For 11 films that contain tungsten, the work function, surface energy and density of states near the Fermi level given here were calculated with LDA, using GPAW 26.7.0.

\begin{tabular}{lrrrrr}
\hline
crystal & crystal structure & film & work function (eV) & surface energy (J/m²) & DOS within 0.2 eV of the Fermi level (states/eV per atom) \\
\hline
MnW3(0001) & R-3m & 4.5 Å & 4.28 & 3.6 & 0.9 \\
TaW5(100) & P2/m & 5.5 Å & 4.45 & 4.0 & 1.0 \\
WSi2(110) & I4/mmm & 6.8 Å & 4.58 & 2.6 & 0.7 \\
WMo(100) & Cmmm & 7.8 Å & 4.35 & 4.2 & 1.3 \\
WMoSi4(100) & Cmmm & 11.2 Å & 4.50 & 2.6 & 0.4 \\
W2Mo(110) & Cmme & 6.4 Å & 4.59 & 3.9 & 1.0 \\
TiWSi4(110) & F222 & 6.0 Å & 4.52 & 2.8 & 0.6 \\
VWO4(010) & Cmmm & 13.5 Å & 5.77 & 1.2 & 0.6 \\
WSiGe(010) & Cmmm & 8.0 Å & 4.60 & 2.1 & 0.5 \\
WN(11-20) & WC type & 4.3 Å & 4.68 & 2.4 & 0.6 \\
W3Si4Ge2(010) & C2/m & 6.8 Å & 4.59 & 2.4 & 0.7 \\
\hline
\end{tabular}

Taken as a whole, the data suggest that a higher surface energy is usually accompanied by a smaller work function. An exception is W2Mo(110) compared with WMoSi4(100): its surface energy is higher, 3.9 J/m² against 2.6 J/m², yet its work function, 4.59 eV, is larger than the 4.50 eV of WMoSi4(100). Of all entries, the work function is largest for VWO4(010) and smallest for MnW3(0001), the values being 5.77 eV and 4.28 eV respectively.